This table collects elastic constant C33, shear modulus, electronic permittivity and elastic constant C13 for 12 crystals that contain oxygen, all obtained from PBE+D3(BJ) calculations in VASP.

```
crystal	structure	C33 (GPa)	shear modulus (GPa)	electronic relative permittivity	C13 (GPa)
BiIO	P4/nmm	30.64	22.13	7.99	17.24
Bi2IBrO2	P4mm	28.98	23.57	7.30	19.68
CdH2O2	P-3m1	56.91	23.78	3.53	23.60
TlSbO2	P4mm	31.31	25.26	7.41	17.78
YIO	P4/nmm	31.61	25.46	4.94	13.06
BiClO	P4/nmm	53.36	31.53	6.15	37.13
YAlO3	P3m1	73.36	40.06	4.00	57.77
HfO2	CdI2 type	33.11	41.34	4.03	8.16
Ge2CO2	I-4m2	40.62	43.93	5.02	32.13
SnO2	P6_3mc	37.04	44.41	4.22	26.86
ScGaO3	P3m1	68.60	52.34	4.48	45.83
Li2MgO2	P-3m1	220.18	92.79	3.03	55.38
```

The electronic permittivity and the elastic constant C33 tend to move in opposite directions. Where the electronic permittivity is higher, the elastic constant C33 is mostly lower. Compare BiClO and HfO2. The electronic permittivity is 6.15 for BiClO and 4.03 for HfO2, and the elastic constant C33 is 53.36 GPa for BiClO and 33.11 GPa for HfO2. The crystal with the higher electronic permittivity thus has the higher elastic constant C33, against the tendency.